Here we have 14 crystals that contain carbon, and the table gives their maximum zone-centre phonon frequency without LO shift and formation energy as we calculate them with PBEsol in the unnamed plane-wave code.

| crystal | structure | max. phonon at Γ, no LO shift (cm⁻¹) | formation energy (eV/atom) |
|---|---|---|---|
| Tl2BC2 | I4/mmm | 1429.2 | 1.18 |
| Zr4Bi4C | I4/mmm | 441.2 | 0.27 |
| NbAlPC | P3m1 | 620.9 | -0.09 |
| W2C | Pbcn | 751.5 | -0.10 |
| ZrSi5C6 | P3m1 | 894.1 | -0.14 |
| Ti2Si3C5 | P3m1 | 849.5 | -0.16 |
| HfTiMoC | P6_3mc | 660.2 | -0.30 |
| Zr2HfC | P6_3/mmc | 558.2 | -0.47 |
| Ti6AlInC2 | P4/mmm | 687.3 | -0.64 |
| Ta3NbC4 | I4/mmm | 632.1 | -0.67 |
| Ta2W2CN3 | P3m1 | 713.5 | -0.74 |
| HfTa4C5 | R-3m | 687.2 | -0.77 |
| Zr6C5 | C2/m | 638.8 | -0.92 |
| TiNb4CN4 | P3m1 | 683.6 | -1.17 |

Sorting by formation energy doesn't sort the crystals by maximum zone-centre phonon frequency without LO shift in any clear way. Of all these crystals, TiNb4CN4 shows the lowest formation energy at -1.17 eV/atom, while Tl2BC2 reaches 1.18 eV/atom, the highest formation energy here.